**Calculated effective electron mass and effective hole mass for crystals of space group I4_1/a**

For 6 crystals of space group I4_1/a, effective electron mass and effective hole mass were calculated with r2SCAN, using GPAW 26.7.0. The results are collected below. The mean atomic mass is not a calculated result. It follows from the chemical formula.

| crystal | mean atomic mass (u) | electron mass (mₑ) | hole mass (mₑ) |
|---|---|---|---|
| CaMoO4 | 33 | 2.71 | 2.2 |
| Au2PbO4 | 95 | 1.06 | 2.1 |
| ScTaO4 | 48 | 1.67 | 1.8 |
| SrMoS4 | 52 | 0.91 | 1.3 |
| BaMoS4 | 60 | 1.20 | 1.3 |
| SrMoSe4 | 83 | 0.80 | 1.1 |

Most crystals with a larger effective hole mass also have a larger effective electron mass, with some exceptions. The trend does not always hold. Au2PbO4 has a larger effective hole mass than ScTaO4 (2.1 mₑ against 1.8 mₑ), yet its effective electron mass is smaller: 1.06 mₑ compared with 1.67 mₑ. No crystal in the table exceeds the effective hole mass of CaMoO4, 2.2 mₑ, and none falls below that of SrMoSe4, 1.1 mₑ. Splitting the table by whether the crystals contain oxygen gives a mean effective hole mass of 2.0 mₑ for those 3 and 1.2 mₑ for the others.